**Table of outward shift of the neighbours, defect formation energy and maximum shift of a host atom for point defects in crystals that contain silicon**

The outward shift of the neighbours, defect formation energy and maximum shift of a host atom given here for 8 point defects in crystals that contain silicon are results of SevenNet-0+D3(BJ) calculations run in SevenNet.

```
crystal	crystal structure	defect	mean outward shift of neighbours (Å)	defect formation energy (eV)	max. shift of a host atom (Å)
Si3GeO8	C2	O vacancy (site 3 of 4), cell of 47 atoms	-0.29	5.4	1.1
Si2PbC3	P6_3mc	Pb vacancy, cell of 35 atoms	-0.57	-2.9	1.0
Si3Ge3N8	Imm2	Ge vacancy (4-fold site), cell of 27 atoms	0.25	7.1	0.5
Si3SnO8	Immm	Si vacancy (site 1 of 2), cell of 47 atoms	0.16	13.2	0.2
SiO2	P4_2/mnm	Si vacancy, +1.2% biaxial strain in the (001) plane, cell of 23 atoms	0.12	15.2	0.2
Si5GeN8	I-4	Ge-on-Si antisite (site 1 of 2), cell of 28 atoms	0.09	2.4	0.1
Si2GeN4	P2_1/m	Si-on-Ge antisite, cell of 28 atoms	-0.08	-2.4	0.1
CrSiTe3	–	Si-on-Cr antisite, sheet, cell of 30 atoms	0.01	0.8	0.0
```

A higher defect formation energy mostly goes with a larger outward shift of the neighbours in this table. An exception appears when the O vacancy in Si3GeO8 is compared with the Si-on-Cr antisite in CrSiTe3. With a defect formation energy of 5.4 eV against 0.8 eV, the O vacancy in Si3GeO8 has the higher defect formation energy, while its outward shift of the neighbours (-0.29 Å) is smaller than that of the Si-on-Cr antisite in CrSiTe3 (0.01 Å). Among these crystals, the outward shift of the neighbours is largest for the Ge vacancy in Si3Ge3N8 (0.25 Å) and smallest for the Pb vacancy in Si2PbC3 (-0.57 Å).